**Crystals that contain yttrium: density and formation energy**

Table below has 8 crystals that contain yttrium. Columns: density and formation energy. All values calculated with SevenNet-0 in SevenNet.

```
crystal          density (g/cm³)  formation energy (eV/atom)
La3YO6 (P3m1)               6.27                       -3.47
YFe3 (R-3m)                 6.95                       -0.14
GdY3Ga4O12 (Pm)             6.48                       -2.73
Y7InO12 (Pm)                5.50                       -3.25
YSn2 (Cmce)                 6.60                       -0.55
YTaO4 (I-4m2)               6.10                       -3.23
YBiO3 (P-3m1)               7.76                       -2.35
Y3ScO6 (P3m1)               5.11                       -3.48
```

Crystals with a higher formation energy mostly have a higher density too. Not without exceptions. YFe3 and YBiO3 go against this. Formation energy: -0.14 eV/atom for YFe3, -2.35 eV/atom for YBiO3. Density: 6.95 g/cm³ for YFe3, 7.76 g/cm³ for YBiO3. So YFe3 has the higher formation energy but the lower density. Formation energy runs from -3.48 eV/atom for Y3ScO6 up to -0.14 eV/atom for YFe3.